Calculations with LDA in GPAW give the minimum direct gap, ionisation energy and electron affinity of the 11 films with (001) faces that contain oxygen listed below. Before these calculations, all structures were relaxed with a different method, PBE.

| crystal | crystal structure | film | minimum direct gap (eV) | ionisation energy (eV) | electron affinity (eV) |
|---|---|---|---|---|---|
| SiO2(001) | P4_12_12 | 7.1 Å | 3.475 | 8.368 | 4.9 |
| YNbO4(001) | P2/c | 8.0 Å | 3.364 | 7.495 | 4.2 |
| HfO2(001) | rutile | 8.1 Å | 3.174 | 5.572 | 2.4 |
| ZnWO4(001) | P2/c | 10.0 Å | 3.321 | 8.074 | 5.0 |
| MgTi2O5(001) | Cmcm | 15.2 Å | 2.406 | 6.482 | 4.5 |
| SnO2(001) | rutile | 4.9 Å | 0.444 | 6.319 | 6.1 |
| MgTa2O6(001) | P4_2/mnm | 18.5 Å | 2.686 | 7.825 | 5.2 |
| Si2SnO6(001) | C2/c | 5.1 Å | 1.784 | 7.078 | 5.3 |
| GeO2(001) | Pa-3 | 4.8 Å | 1.040 | 7.737 | 6.7 |
| MgGeO3(001) | C2/c | 10.3 Å | 2.107 | 6.971 | 4.9 |
| Li2SO4(001) | P2_1/c | 8.0 Å | 5.713 | 7.261 | 1.6 |

Of all entries, GeO2(001) shows the largest electron affinity and Li2SO4(001) the smallest electron affinity. There is a tendency for the electron affinity to be smaller in crystals whose minimum direct gap is larger. The tendency does not hold for SiO2(001) and HfO2(001). The minimum direct gap of SiO2(001) is larger (3.475 eV against 3.174 eV), but its electron affinity is larger (4.9 eV against 2.4 eV).